**Results for films that contain molybdenum: density of states near the Fermi level and work function**

Each row of the table is one of 16 films that contain molybdenum. The columns hold density of states near the Fermi level and work function, and these were computed in GPAW with LDA. The atomic positions and cell shapes had already been relaxed with PBEsol. The present calculations start from those structures.

```
crystal	crystal structure	film	DOS within 0.2 eV of the Fermi level (states/eV per atom)	work function (eV)
Co2MoB4(001)	–	12 Å, Co at the surface	0.4	5.387
WMoSi4(110)	Cmme	7.8 Å	0.4	5.014
FeCoMoB4(001)	–	12 Å, Fe at the surface	0.4	5.119
Mo3S2O4(111)	–	8 Å, S at the surface	0.7	5.705
ReWMo(010)	–	9 Å, Re at the surface	1.0	5.161
WMoN(11-20)	R3m	7.2 Å	0.8	4.562
Mo2C(010)	Pbcn	9.0 Å	0.7	4.466
Ag2Pt4Mo3(001)	–	12 Å, Ag at the surface	0.7	5.005
TaW2Mo(010)	–	9 Å, Ta at the surface	0.7	5.027
RuWMo(010)	–	9 Å, Ru at the surface	1.2	5.095
GaMo6Sn(0001)	–	9 Å, Ga at the surface	0.7	5.105
CdMo6Sn(0001)	–	9 Å, Cd at the surface	0.9	5.226
WMo(010)	Cmme	8.9 Å	0.8	4.975
WMoN2(100)	Imm2	8.5 Å	0.6	4.698
WMo2(010)	–	9 Å, Mo at the surface	0.9	4.951
NbWMo(110)	–	9 Å, Nb at the surface	0.8	4.841
```

The density of states near the Fermi level and the work function show no clear relation in this table. Mo3S2O4(111) has the largest work function in the table, 5.705 eV. At the other end, Mo2C(010) has the smallest work function, 4.466 eV.